# Calculated densities of crystals that contain zirconium

Calculated values of the densities follow for 6 crystals that contain zirconium. The method is r2SCAN, and the program is VASP 6.6.1. Mean atomic masses are obtained from the formulas, independently of any calculation.

| crystal | structure | density (g/cm³) | mean atomic mass (u) |
|---|---|---|---|
| Zr6AlSn | Pm-3 | 6.6 | 87 |
| Zr5Hf3N8 | P3m1 | 9.7 | 69 |
| Ba4ZrHf2TiO12 | P4/mmm | 7.3 | 62 |
| Zr4SiN3 | P2/m | 6.4 | 54 |
| ZrTi2TaSi8 | Pmm2 | 5.5 | 49 |
| BaSrZrTiO6 | Pmmm | 5.7 | 46 |

- The mean atomic mass and the density tend to rise together.
- Zr6AlSn and Zr5Hf3N8 run against this tendency. Zr6AlSn has the higher mean atomic mass, 87 u against 69 u, but its density, 6.6 g/cm³, is lower than the 9.7 g/cm³ of Zr5Hf3N8.
- The lower density of Zr6AlSn comes from the room its atoms occupy (21.84 Å³ per atom, against 11.86 Å³ for Zr5Hf3N8). Its mean atomic mass is higher, but density is mean atomic mass divided by volume per atom, and here the volume ratio is the greater.
- Averaged over the 3 crystals that contain titanium, the density is 6.2 g/cm³. Averaged over the others, it is 7.6 g/cm³.
- The highest density belongs to Zr5Hf3N8 (9.7 g/cm³), the lowest density to ZrTi2TaSi8 (5.5 g/cm³).